### Calculated density of states near the Fermi level, density and formation energy of crystals of three elements

Calculations with PBE in VASP gave the density of states near the Fermi level, density and formation energy shown below for 10 crystals of three elements.

```json
[
  {"crystal": "YRuBi", "structure": "half-Heusler", "DOS within 0.2 eV of the Fermi level (states/eV per atom)": 1.3, "density (g/cm³)": 8.9, "formation energy (eV/atom)": -0.258},
  {"crystal": "NbMnAs2", "structure": "P-3m1", "DOS within 0.2 eV of the Fermi level (states/eV per atom)": 0.8, "density (g/cm³)": 7.3, "formation energy (eV/atom)": -0.427},
  {"crystal": "Fe3CoB2", "structure": "Fmm2", "DOS within 0.2 eV of the Fermi level (states/eV per atom)": 0.7, "density (g/cm³)": 7.7, "formation energy (eV/atom)": -0.300},
  {"crystal": "Zr3Mo3Bi2", "structure": "R32", "DOS within 0.2 eV of the Fermi level (states/eV per atom)": 0.6, "density (g/cm³)": 10.2, "formation energy (eV/atom)": 0.057},
  {"crystal": "V2CdC2", "structure": "P4mm", "DOS within 0.2 eV of the Fermi level (states/eV per atom)": 0.6, "density (g/cm³)": 5.3, "formation energy (eV/atom)": 0.115},
  {"crystal": "TiAlN", "structure": "P31m", "DOS within 0.2 eV of the Fermi level (states/eV per atom)": 0.4, "density (g/cm³)": 4.2, "formation energy (eV/atom)": -0.735},
  {"crystal": "Hg2MoO4", "structure": "I4/mmm", "DOS within 0.2 eV of the Fermi level (states/eV per atom)": 0.4, "density (g/cm³)": 8.7, "formation energy (eV/atom)": -0.972},
  {"crystal": "Cu2AsCl", "structure": "P3m1", "DOS within 0.2 eV of the Fermi level (states/eV per atom)": 0.3, "density (g/cm³)": 5.1, "formation energy (eV/atom)": -0.105},
  {"crystal": "NbGeO4", "structure": "R-3m", "DOS within 0.2 eV of the Fermi level (states/eV per atom)": 0.3, "density (g/cm³)": 6.2, "formation energy (eV/atom)": -1.778},
  {"crystal": "Li2CuF3", "structure": "I4/mmm", "DOS within 0.2 eV of the Fermi level (states/eV per atom)": 0.1, "density (g/cm³)": 3.6, "formation energy (eV/atom)": -2.171}
]
```

Of all entries, YRuBi has the highest density of states near the Fermi level (1.3 states/eV per atom). The lowest belongs to Li2CuF3 (0.1 states/eV per atom). Most crystals with a higher density of states near the Fermi level also show a higher density. NbMnAs2 departs from the tendency relative to Zr3Mo3Bi2: a higher density of states near the Fermi level (0.8 states/eV per atom against 0.6 states/eV per atom) with a lower density (7.3 g/cm³ against 10.2 g/cm³). PBE usually gives volumes slightly larger than measured, and so densities slightly too low.